## Computed volume per atom, formation energy and density of crystals that contain cobalt

Calculated values (PBEsol, VASP 6.6.1) of the volume per atom, formation energy and density are listed for 10 crystals that contain cobalt. The mean atomic mass follows directly from the formula and was not calculated.

| crystal | volume per atom (Å³) | formation energy (eV/atom) | mean atomic mass (u) | density (g/cm³) |
|---|---|---|---|---|
| CoNiPtW (Pmmm) | 12.7 | −0.06 | 124 | 16.29 |
| TaVCo6 (Cmme) | 11.2 | −0.16 | 73 | 10.86 |
| Co2Ru (P-3m1) | 11.5 | 0.19 | 73 | 10.55 |
| Mn5Co9 (P3m1) | 10.1 | 0.00 | 58 | 9.46 |
| Co2Ni (CdI2 type) | 10.4 | 0.00 | 59 | 9.44 |
| ZrVCo6Ge5 (P-6m2) | 12.6 | −0.37 | 66 | 8.69 |
| Co2PdPtSi4 (Pm) | 13.0 | −0.69 | 66 | 8.50 |
| YCo2Ge2 (I4/mmm) | 15.3 | −0.69 | 70 | 7.67 |
| Ti2CoNi3Si6 (Amm2) | 13.6 | −0.52 | 42 | 5.09 |
| VCo3Si8 (Cmmm) | 13.2 | −0.39 | 38 | 4.74 |

Average formation energy of the 3 crystals that contain silicon: −0.53 eV/atom. Of the others: −0.16 eV/atom. Volume per atom and formation energy mostly run opposite: a larger volume per atom usually means a lower formation energy. Co2Ru and Mn5Co9 go against this. Co2Ru has the larger volume per atom (11.5 Å³ against 10.1 Å³), yet its formation energy is higher: 0.19 eV/atom against 0.00 eV/atom.